**The band gaps of crystals that contain magnesium**

We look at the band gaps of 17 crystals that contain magnesium. The numbers are calculated, not measured. The method is LDA, and the program is VASP. Structure relaxation was done separately, with r2SCAN. The mean atomic mass follows from the formula, not from the calculations.

| crystal | mean atomic mass (u) | band gap (eV) |
|---|---|---|
| MgCN2 (R-3m) | 16 | 3.65 |
| NaMgF3 (Pnma) | 21 | 6.79 |
| MgV2O6 (C2/m) | 25 | 2.47 |
| Mg2AlAgS4 (I-42m) | 39 | 2.20 |
| MgCdSi2P4 (I-4) | 40 | 1.36 |
| Mg2Zn2CdS5 (Imm2) | 45 | 1.90 |
| Mg2GeSnP4 (I-4) | 45 | 1.40 |
| MgIn2SnO6 (P-6m2) | 47 | 0.00 |
| Mg6AgSb (Amm2) | 47 | 0.00 |
| MgBiSbO6 (P4_2nm) | 50 | 0.21 |
| MgSe (NiAs type) | 52 | 2.19 |
| Mg2Bi3SbO12 (Cmm2) | 55 | 0.00 |
| Mg6AuSb (Amm2) | 58 | 0.00 |
| MgCu2SnSe4 (I-42m) | 73 | 0.00 |
| MgZn2Te3 (Imm2) | 90 | 1.35 |
| Mg2PtSn (P6_3/mmc) | 91 | 0.00 |
| MgCdPb2Sb4 (I-4) | 130 | 0.00 |

Consider the 5 crystals that contain antimony. Their band gap averages 0.04 eV. For all other crystals, the average is 1.94 eV. A higher mean atomic mass usually means a smaller band gap in this table. The link is a tendency, not an exact one. MgZn2Te3 and MgIn2SnO6 do not fit the tendency. MgZn2Te3 has a higher mean atomic mass (90 u, against 47 u for MgIn2SnO6). Its band gap is larger all the same (1.35 eV, against 0.00 eV). One known trend applies. Band gaps from LDA are usually smaller than measured ones. These results do not tell us which crystals can be made. Some of the crystals exist only on paper.